**Change in volume per atom, maximum atomic spin moment, distance to the site's neighbours and maximum gap near the Fermi level of germanium-doped crystals that contain oxygen**

For 7 germanium-doped crystals that contain oxygen I computed the change in volume per atom, maximum atomic spin moment, distance to the site's neighbours and maximum gap near the Fermi level with r2SCAN+D3(BJ). The calculations were carried out in the unnamed code, and the table summarizes the results.

```
crystal   crystal structure                      defect  change in volume (%)  max. spin moment of an atom (μB)  mean distance to neighbours (Å)  max. gap near the Fermi level (eV)
KNbO3                  Amm2  Ge-doped, cell of 40 atoms                -2.623                             0.144                            1.947                                 2.2
LaGaSe2O             Pca2_1  Ge-doped, cell of 40 atoms                 0.258                             0.172                            2.510                                 0.9
AsPO4                  Pnma  Ge-doped, cell of 48 atoms                 1.988                             0.668                            1.746                                 4.4
LiNbO3                  R3c  Ge-doped, cell of 40 atoms                -1.691                             0.246                            1.908                                 3.5
Bi2O3                  P31c  Ge-doped, cell of 40 atoms                -0.481                             0.138                            1.802                                 1.1
YAlO3                   R32  Ge-doped, cell of 40 atoms                 1.602                             0.186                            2.112                                 2.1
LuVO4                I4_1/a  Ge-doped, cell of 24 atoms                 0.010                             0.126                            1.765                                 2.8
```

I observe a general tendency for the distance to the site's neighbours to be smaller in crystals whose maximum gap near the Fermi level is larger, with some exceptions. I find a departure from this tendency in Ge-doped KNbO3 and Ge-doped Bi2O3. The maximum gap near the Fermi level is 2.2 eV for Ge-doped KNbO3 and 1.1 eV for Ge-doped Bi2O3, so it is larger for Ge-doped KNbO3, yet the distance to the site's neighbours of Ge-doped KNbO3, 1.947 Å, is larger than the 1.802 Å of Ge-doped Bi2O3. The calculated distance to the site's neighbours is smallest for Ge-doped AsPO4, with 1.746 Å, and largest for Ge-doped LaGaSe2O, with 2.510 Å.